Crystals of space group P3m1: band gaps

Calculated band gaps for 11 crystals of space group P3m1. Method: G0W0@PBE. Code: VASP 6.6.1. Before these runs, all structures were relaxed with PBEsol. Mean atomic mass here is a formula value, not an output of the runs.

| crystal | mean atomic mass (u) | band gap (eV) |
|---|---|---|
| NaSbTe2 | 100.0 | 0.61 |
| SrAlSiH | 35.9 | 0.97 |
| BaTiSe3 | 84.4 | 1.18 |
| Zn2HgS3 | 71.3 | 1.43 |
| YGa2InN4 | 49.9 | 1.48 |
| AlGa2AsP2 | 50.5 | 2.02 |
| MgCdTe2 | 98.0 | 2.25 |
| Al4As3P | 45.5 | 2.32 |
| Sc2GaBN4 | 28.3 | 3.41 |
| AlB5N6 | 13.8 | 4.73 |
| MgBeO2 | 16.3 | 6.99 |

Trend: higher mean atomic mass, smaller band gap. It holds for most rows, not all. MgCdTe2 and SrAlSiH go against this. Mean atomic mass: 98.0 u for MgCdTe2, 35.9 u for SrAlSiH. Band gap: 2.25 eV for MgCdTe2, 0.97 eV for SrAlSiH. So MgCdTe2 has the higher mean atomic mass but the larger band gap. The band gap of MgBeO2 is the largest here, 6.99 eV. That of NaSbTe2 is the smallest, 0.61 eV.